Crystals of two elements and their bulk modulus and heat capacity at 300 K

This table holds calculated values for 11 crystals of two elements. It gives their bulk modulus and heat capacity at 300 K. r2SCAN in VASP 6.6.1 was used.

| crystal | structure | bulk modulus (GPa) | isobaric heat capacity at 300 K (J/(K·mol of atoms)) |
|---|---|---|---|
| V2In | I4/mmm | 144.7 | 23.8 |
| CrSi2 | P6_222 | 219.8 | 20.3 |
| AlN | P4_2/mnm | 200.3 | 14.9 |
| InAs | zinc blende | 57.3 | 23.8 |
| VCr3 | Fm-3m | 263.9 | 22.3 |
| CaCl2 | Pbcn | 31.9 | 23.8 |
| YAl | CsCl type | 66.3 | 23.9 |
| NbSi | Cmcm | 196.5 | 22.1 |
| Ga2Pd | antifluorite | 111.2 | 24.7 |
| InNi | CsCl type | 137.5 | 25.4 |
| TiSi | Cmcm | 153.8 | 21.4 |

The heat capacity at 300 K ranges from 14.9 J/(K·mol of atoms) for AlN to 25.4 J/(K·mol of atoms) for InNi. Crystals with a higher heat capacity at 300 K mostly have a lower bulk modulus. One exception is InNi. It has a higher heat capacity at 300 K than CaCl2 (25.4 J/(K·mol of atoms) against 23.8 J/(K·mol of atoms)), but a higher bulk modulus (137.5 GPa against 31.9 GPa). A further exception is VCr3 compared with AlN. The heat capacity at 300 K of VCr3 is higher, 22.3 J/(K·mol of atoms) compared with 14.9 J/(K·mol of atoms). Yet its bulk modulus, 263.9 GPa, is higher than the 200.3 GPa of AlN.